### Crystals of space group R-3m: calculated band gaps

For 8 crystals of space group R-3m, the band gaps were computed with r2SCAN. The program used was GPAW. The table summarises the results. The crystal structures used here had previously been relaxed with PBEsol. We should point out that the mean atomic mass is simply obtained from the formula and was not calculated.

```
crystal     band gap (eV)  mean atomic mass (u)
NaLaTe2               1.8                104.27
MgIn                  0.0                 69.56
ScAlN2                1.2                 24.99
Ca4Li2CdHg            0.0                 60.90
ScGaN2                1.9                 35.67
ScInN2                2.3                 46.95
LaAgO2                3.3                 69.69
ZnAl4Pd               0.0                 46.62
```

In this table, band gap and mean atomic mass show no clear relation to each other. The series ScAlN2 1.2 eV, ScGaN2 1.9 eV, ScInN2 2.3 eV is instructive. Only one element changes, moving down a group of the periodic table, and the band gap rises at every step.